**Films with (110) faces: maximum atomic spin moment, density of states near the Fermi level and work function**

The table lists the maximum atomic spin moment, density of states near the Fermi level and work function of 9 films with (110) faces, as calculated with PW91 in SIESTA. All structures had been relaxed beforehand, with PBEsol.

| crystal | crystal structure | film | max. spin moment of an atom (μB) | DOS within 0.2 eV of the Fermi level (states/eV per atom) | work function (eV) |
|---|---|---|---|---|---|
| MnRh(110) | CsCl type | 16.9 Å | 3.95 | 0.89 | 4.255 |
| TiTaO4(110) | I4_1md | 4.7 Å | 0.66 | 0.41 | 4.277 |
| InFeCo2(110) | Heusler | 4.2 Å | 2.74 | 1.22 | 4.385 |
| Mn2CoNi(110) | P4/mmm | 4.0 Å | 3.47 | 1.17 | 4.412 |
| MnRh2Ge(110) | Heusler | 6.4 Å | 4.17 | 0.72 | 4.421 |
| Fe2CoRh(110) | P4/mmm | 8.2 Å | 3.08 | 0.69 | 4.567 |
| Fe3Co(110) | P4/mmm | 7.9 Å | 2.78 | 0.74 | 4.602 |
| FeCoNi2(110) | Pmmm | 4.0 Å | 2.90 | 1.01 | 4.870 |
| CoNiPt2(110) | Pmmm | 4.3 Å | 2.04 | 1.50 | 5.299 |

Between maximum atomic spin moment and work function, no clear connection can be made out for these crystals. The mean maximum atomic spin moment is 3.86 μB for the 3 crystals that contain manganese and 2.37 μB for all others.